Lattice parameter b and volume per atom for a set of crystals of space group Fmm2 that contain fluorine

Calculations with PBEsol in the unnamed code were carried out for 6 crystals of space group Fmm2 that contain fluorine, and the resulting lattice parameter b and volume per atom are tabulated below.

| crystal | b (Å) | volume per atom (Å³) |
|---|---|---|
| Cs2PtH3F3 | 9.1420 | 18.8 |
| Cs2PtCl3F3 | 10.2031 | 25.6 |
| Cd3BrCl3F2 | 10.9859 | 27.4 |
| Cs2PtBr3F3 | 10.5215 | 28.4 |
| Cd3Br3ClF2 | 10.8812 | 28.8 |
| Cs2PtI3F3 | 11.2765 | 32.5 |

At one end of the range lies Cs2PtI3F3, whose volume per atom of 32.5 Å³ is the largest in the table. At the other end lies Cs2PtH3F3, with 18.8 Å³. If the crystals are compared pairwise, the one with the larger volume per atom mostly also has the larger lattice parameter b. An exception to this is found in Cs2PtBr3F3 and Cd3BrCl3F2. The volume per atom of Cs2PtBr3F3 is larger (28.4 Å³ against 27.4 Å³), yet its lattice parameter b is smaller, at 10.5215 Å compared with 10.9859 Å. If one element is taken down its group as in Cs2PtCl3F3 25.6 Å³, Cs2PtBr3F3 28.4 Å³, Cs2PtI3F3 32.5 Å³, each step is accompanied by a rise in volume per atom.